# Data on films with (100) faces: ionisation energy, electron affinity and minimum direct gap

The following data cover 8 films with (100) faces. Their ionisation energy, electron affinity and minimum direct gap were calculated with PBE, using VASP 6.6.1. The structures used had previously been relaxed with r2SCAN.

| crystal | crystal structure | film | ionisation energy (eV) | electron affinity (eV) | minimum direct gap (eV) |
|---|---|---|---|---|---|
| Si2Ge3Sn(100) | I-4m2 | 8.1 Å, H-capped | 4.32 | 3.48 | 0.84 |
| In3SbAsP(100) | Imm2 | 4.4 Å | 4.74 | 3.74 | 1.00 |
| ZrO2(100) | P4_2/nmc | 5.4 Å | 4.74 | 2.17 | 2.58 |
| AlIn2As3(100) | I-4m2 | 8.4 Å | 4.98 | 3.92 | 1.06 |
| Al2GaAs3(100) | Imm2 | 12.1 Å | 5.18 | 4.14 | 1.34 |
| MgHg2Te3(100) | I-4m2 | 9.2 Å | 5.18 | 4.17 | 1.01 |
| PbSbS2Br(100) | C2/m | 13.7 Å | 5.35 | 4.33 | 1.02 |
| MgSb2O6(100) | P4_2/mnm | 7.0 Å | 8.17 | 6.23 | 1.95 |

Where the electron affinity is larger, the ionisation energy is generally higher too. Compare Si2Ge3Sn(100) with ZrO2(100): the electron affinity is 3.48 eV for Si2Ge3Sn(100) and 2.17 eV for ZrO2(100), so larger for Si2Ge3Sn(100), whereas the ionisation energy of Si2Ge3Sn(100), 4.32 eV, is lower than that of ZrO2(100), 4.74 eV.